# The mean nearest-neighbour distance and surface energy of selected films with (11-20) faces, as calculated

Each row of the table corresponds to one of 9 films with (11-20) faces and gives its mean nearest-neighbour distance and surface energy. The values were calculated with SevenNet-0 using SevenNet 0.13.0.

| crystal | crystal structure | film | mean nearest-neighbour distance (Å) | surface energy (J/m²) |
|---|---|---|---|---|
| ZrHfCN(11-20) | R3m | 4.9 Å | 2.2276 | 2.809 |
| TaSi3C4(11-20) | P3m1 | 6.3 Å | 1.8538 | 2.335 |
| ScAlN2(11-20) | P3m1 | 6.7 Å | 1.8956 | 1.242 |
| AlWN2(11-20) | P3m1 | 7.4 Å | 1.9137 | 1.020 |
| Ga2AsP(11-20) | P3m1 | 5.9 Å | 2.3784 | 0.581 |
| Pb2SeS(11-20) | R-3m | 6.5 Å | 2.8652 | 0.448 |
| Ga5Sb2As2P(11-20) | R3m | 8.2 Å | 2.4847 | 0.419 |
| GaSb(11-20) | wurtzite | 8.8 Å | 2.6570 | 0.323 |
| NiSnSb2(11-20) | R3m | 6.3 Å | 2.6246 | 0.163 |

- A larger mean nearest-neighbour distance mostly goes together with a lower surface energy in this set, with some exceptions.
- Set against ScAlN2(11-20), ZrHfCN(11-20) breaks the pattern: with 2.2276 Å its mean nearest-neighbour distance is larger than the 1.8956 Å of ScAlN2(11-20), but with 2.809 J/m² its surface energy is higher than the 1.242 J/m² of ScAlN2(11-20).
- The mean nearest-neighbour distance ranges from 1.8538 Å for TaSi3C4(11-20) up to 2.8652 Å for Pb2SeS(11-20).